Here we have 7 point defects in crystals that contain zinc. For each one the table gives the change in volume per atom and distance to the site's neighbours. These are calculated values, from PET-OMAD-S runs in UPET 0.3.1.

| crystal | crystal structure | defect | change in volume (%) | mean distance to neighbours (Å) |
|---|---|---|---|---|
| Zn2SeS | P-4m2 | Te-doped, cell of 32 atoms | 2.4 | 2.5796 |
| ZnS | R3m | 5.56% As | 1.0 | 2.3598 |
| Ca2ZnSi2Ge | Pmm2 | Mg-doped, cell of 24 atoms | 2.3 | 2.4841 |
| Mg2Zn2Hg3Te7 | Cm | 14.3% Sb | -0.6 | 2.7304 |
| Mg3ZnO4 | Pmm2 | 8.33% Li, +0.75% biaxial strain in the (010) plane | -0.6 | 2.1119 |
| ZnCdTe2 | Pmm2 | 16.7% Cl | -2.0 | 2.5483 |
| ZnPb | CsCl type | Cd-doped, cell of 32 atoms | 1.1 | 3.1953 |

Look at the change in volume per atom and distance to the site's neighbours columns side by side. No clear trend appears in this set. For Te-doped Zn2SeS the change in volume per atom is 2.4 %. No crystal in the table goes above that. For ZnCdTe2 with 16.7% Cl it is -2.0 %, and none goes below.